### Calculated maximum zone-centre phonon frequency without LO shift and density of states near the Fermi level of crystals that contain germanium

This table gathers maximum zone-centre phonon frequency without LO shift and density of states near the Fermi level for 9 crystals that contain germanium. All of them came from r2SCAN calculations run in GPAW.

| crystal | max. phonon at Γ, no LO shift (cm⁻¹) | DOS within 0.2 eV of the Fermi level (states/eV per atom) |
|---|---|---|
| TaGe (zinc blende) | 245.4 | 0.7 |
| GePb (zinc blende) | 185.6 | 0.1 |
| Ni2SiGe (Heusler) | 227.0 | 0.4 |
| Si2GeC (P3m1) | 716.2 | 0.2 |
| InGe (zinc blende) | 169.5 | 0.7 |
| AlAgGe (half-Heusler) | 226.2 | 0.2 |
| GeSn (NiAs type) | 137.6 | 0.5 |
| HfTaGe2 (P4/mmm) | 256.9 | 0.5 |
| NbGe (zinc blende) | 257.5 | 1.0 |

No clear link between the maximum zone-centre phonon frequency without LO shift and the density of states near the Fermi level emerged from these values. HfTaGe2 and NbGe matched closely in maximum zone-centre phonon frequency without LO shift, with 256.9 cm⁻¹ and 257.5 cm⁻¹, while their densities of states near the Fermi level of 0.5 states/eV per atom and 1.0 states/eV per atom were clearly apart. At one end of the range was NbGe, with a density of states near the Fermi level of 1.0 states/eV per atom. At the other was GePb, with 0.1 states/eV per atom.